**A table of gap between filled and empty levels and substitution energy for titanium-doped crystals that contain sulfur**

The table lists the gap between filled and empty levels and substitution energy of 7 titanium-doped crystals that contain sulfur, calculated with r2SCAN in VASP.

```
crystal	crystal structure	defect	gap between filled and empty levels (eV)	substitution energy (eV)
VCu3S4	I-42m	Ti-doped, cell of 32 atoms	0.00	-1.0
AlAgS2	I-42d	Ti-doped, cell of 32 atoms	0.59	0.1
MgSc2S4	spinel	Ti-doped, cell of 28 atoms	0.27	1.8
ScCuTeS	Pmm2	Ti-doped, cell of 32 atoms	0.00	1.5
Na3SbSeS3	R3m	Ti-doped, cell of 32 atoms	0.00	-2.3
InCd2AgS4	I-42m	Ti-doped, cell of 40 atoms	0.04	-1.2
AgGaS2	I-42d	Ti-doped, cell of 32 atoms	0.53	-1.1
```

Of the crystals listed, 3 contain silver. Their gap between filled and empty levels averages 0.39 eV, that of the others 0.07 eV. Ranked by gap between filled and empty levels, the crystals show no orderly sequence in substitution energy.

All defects are taken as neutral, with energies for atoms exchanged with the pure elements.